## Table of minimum direct gaps, crystals that contain sulfur

We calculated minimum direct gaps for 15 crystals that contain sulfur. The runs used LDA in GPAW with local orbitals. Results are in the table. The input structures had already been relaxed using r2SCAN. Note on the mass column: it is taken from the formula and was not calculated.

```
crystal      structure  minimum direct gap (eV)  mean atomic mass (u)
Al2Se2S             Cm                      1.3                 48.79
Mg2SeS           I-42d                      2.6                 39.91
Mg2SeS           P-4m2                      2.6                 39.91
In2S3            P-3m1                      1.0                 65.16
Be2SeS           P-4m2                      4.0                 32.26
CaAlSbS            R3m                      1.4                 55.22
AgHgAsS3            Cc                      1.2                 79.93
SnPbSeS           Amm2                      0.7                109.24
BeSO4              I-4                      7.3                 17.51
RbYS2             R-3m                      3.0                 59.62
Pb2SeS           P-4m2                      0.7                131.36
Y2S3             P-3m1                      1.9                 54.80
Mg3Zn2Cd3S8       C2/m                      0.8                 49.84
MgCu2SnS4          I-4                      0.2                 49.79
Mg2SeS            Pmmn                      1.8                 39.91
```

In most cases, a higher mean atomic mass goes with a smaller minimum direct gap. The trend fails for AgHgAsS3 and MgCu2SnS4. Of the two, AgHgAsS3 has the higher mean atomic mass, at 79.93 u against 49.79 u. Yet its minimum direct gap of 1.2 eV is larger than the 0.2 eV of MgCu2SnS4. BeSO4 has the largest minimum direct gap in the table, at 7.3 eV. MgCu2SnS4 has the smallest, at 0.2 eV.